### Crystals of space group P2_13 and their density of states near the Fermi level, lattice parameter a and density

This table collects calculated density of states near the Fermi level, lattice parameter a and density for 9 crystals of space group P2_13, obtained with r2SCAN as implemented in VASP.

| crystal | DOS within 0.2 eV of the Fermi level (states/eV per atom) | a (Å) | density (g/cm³) |
|---|---|---|---|
| GaPt | 0.21 | 4.92 | 14.8 |
| RhSn | 0.26 | 5.16 | 10.7 |
| MoSn | 0.90 | 5.29 | 9.6 |
| PdSi | 0.29 | 4.84 | 7.9 |
| CuGe | 0.34 | 4.90 | 7.7 |
| MoSi | 0.63 | 4.86 | 7.2 |
| NiSi | 0.31 | 4.47 | 6.5 |
| AlCo | 0.82 | 4.57 | 6.0 |
| CrSi | 0.97 | 4.56 | 5.6 |

On the whole, the density of states near the Fermi level runs against the density, with a higher density usually accompanied by a lower density of states near the Fermi level. Compared with NiSi, MoSn has the higher density (9.6 g/cm³ against 6.5 g/cm³), but its density of states near the Fermi level, 0.90 states/eV per atom, is higher than the 0.31 states/eV per atom of NiSi. Among these crystals, the highest density of states near the Fermi level belongs to CrSi, at 0.97 states/eV per atom, and the lowest to GaPt, at 0.21 states/eV per atom.